Calculated work function and density of states near the Fermi level for 13 films with (100) faces (r2SCAN, GPAW). The crystal structures used here come from relaxations done with PBE.

| crystal | crystal structure | film | work function (eV) | DOS within 0.2 eV of the Fermi level (states/eV per atom) |
|---|---|---|---|---|
| WMoSi4(100) | C2/m | 15.8 Å | 4.61 | 0.22 |
| YB4(100) | P4/mbm | 3.5 Å | 3.53 | 0.27 |
| LiAl3(100) | I4/mmm | 12.1 Å | 4.14 | 0.34 |
| Cu6Pt(100) | C2/m | 12.9 Å | 4.61 | 0.35 |
| Al4CuPt(100) | I422 | 12.3 Å | 4.37 | 0.39 |
| Li3In(100) | I4/mmm | 6.3 Å | 3.31 | 0.42 |
| NiIrGe2(100) | Pmn2_1 | 5.4 Å | 4.75 | 0.47 |
| CoSbS(100) | Pmn2_1 | 9.1 Å | 4.90 | 0.55 |
| RhGe(100) | – | 9 Å, Ge at the surface | 4.71 | 0.62 |
| MoAs(100) | Pnma | 9.1 Å | 4.83 | 0.74 |
| NbAl2Ni(100) | I-4m2 | 7.6 Å | 4.06 | 0.83 |
| W2Mo3(100) | C2/m | 6.5 Å | 4.13 | 0.98 |
| TiPt(100) | – | 9 Å, Pt at the surface | 4.38 | 1.10 |

Of all entries, TiPt(100) shows the highest density of states near the Fermi level (1.10 states/eV per atom) and WMoSi4(100) the lowest (0.22 states/eV per atom). No clear trend links the work function to the density of states near the Fermi level here.